Below are the lattice parameter b and mean nearest-neighbour distance of 7 crystals of space group Pbcn, all calculated in the chgnet package at the CHGNet 0.3.0 level.

| crystal | b (Å) | mean nearest-neighbour distance (Å) |
|---|---|---|
| Mo2C | 6.0186 | 2.1223 |
| ZrO2 | 5.9159 | 2.0713 |
| SnO2 | 5.8155 | 2.0765 |
| ZnF2 | 5.8145 | 2.0385 |
| MgF2 | 5.6423 | 1.9950 |
| TiO2 | 5.5863 | 1.8821 |
| GeO2 | 5.4019 | 1.9015 |

Broadly, mean nearest-neighbour distance and lattice parameter b rise together, so a larger mean nearest-neighbour distance usually means a larger lattice parameter b. The trend fails for SnO2 against ZrO2. With the larger mean nearest-neighbour distance (2.0765 Å against 2.0713 Å), SnO2 has the smaller lattice parameter b (5.8155 Å against 5.9159 Å). The largest mean nearest-neighbour distance belongs to Mo2C (2.1223 Å), the smallest to TiO2 (1.8821 Å).